The table lists the mean nearest-neighbour distance, band gap and formation energy of 10 crystals of four elements, calculated with r2SCAN in VASP.

| crystal | structure | mean nearest-neighbour distance (Å) | band gap (eV) | formation energy (eV/atom) |
|---|---|---|---|---|
| Hf2NbVO8 | I-4 | 1.95 | 0.9 | -3.340 |
| HfTaNb2O8 | Pmmm | 2.03 | 0.0 | -3.040 |
| Mg2ZrTiO6 | P4/mmm | 2.07 | 1.3 | -2.748 |
| Ba2TaIrO6 | P4/mmm | 2.16 | 0.0 | -2.616 |
| HfTaNbN3 | I4mm | 2.17 | 0.0 | -1.418 |
| GePbH2O4 | I-42d | 1.45 | 4.4 | -1.409 |
| HfTa3Al2C2 | P3m1 | 2.36 | 0.0 | -0.671 |
| ZrTaVSi6 | P2 | 2.54 | 0.0 | -0.426 |
| HfAlWC | P-6m2 | 2.34 | 0.0 | -0.425 |
| Hg5Te2Se2S | Imm2 | 2.70 | 0.0 | -0.195 |

There is a general tendency for the mean nearest-neighbour distance to increase with the formation energy. Compare GePbH2O4 with Mg2ZrTiO6: the formation energy is -1.409 eV/atom and -2.748 eV/atom respectively, so GePbH2O4 has the higher formation energy, yet its mean nearest-neighbour distance is smaller (1.45 Å against 2.07 Å). The formation energy ranges from -3.340 eV/atom for Hf2NbVO8 to -0.195 eV/atom for Hg5Te2Se2S.